Table of computed effective hole mass and band gap for crystals that contain antimony

For 11 crystals that contain antimony, the table reports the effective hole mass and band gap. All entries come from r2SCAN+rVV10 calculations that we run in VASP. All calculations use structures that we first relax with PBE+D3(BJ).

| crystal | structure | hole mass (mₑ) | band gap (eV) |
|---|---|---|---|
| TaMo2SbO11 | R3m | 2.41 | 3.285 |
| SbI3 | R-3 | 1.34 | 2.219 |
| Sb8Te3Se2S7 | Pm | 0.74 | 0.686 |
| AgSbO2 | P4mm | 0.70 | 0.810 |
| Sb8Se5S7 | Pm | 0.67 | 1.071 |
| BiSbS2I2 | Pmn2_1 | 0.56 | 1.824 |
| InB5Sb3N3 | C2 | 0.23 | 0.557 |
| ScBi2SbTe3S3 | Cm | 0.23 | 0.740 |
| BiSb2AsTe3Se3 | Pm | 0.16 | 0.369 |
| ScSb3Te4Se2 | Pm | 0.14 | 0.625 |
| YSb3Te6 | R3m | 0.09 | 0.345 |

With 2.41 mₑ, TaMo2SbO11 reaches the largest effective hole mass of the set. YSb3Te6 marks the other end with 0.09 mₑ. The band gap and the effective hole mass follow a common trend: where the band gap is larger, the effective hole mass is usually larger too. BiSbS2I2 and Sb8Te3Se2S7 illustrate a departure: the band gap is 1.824 eV for BiSbS2I2 and 0.686 eV for Sb8Te3Se2S7, but the effective hole mass of BiSbS2I2 (0.56 mₑ) is smaller than that of Sb8Te3Se2S7 (0.74 mₑ). We split the table into the 5 crystals that contain tellurium and the others. Their mean effective hole mass is 0.27 mₑ and 0.99 mₑ, respectively.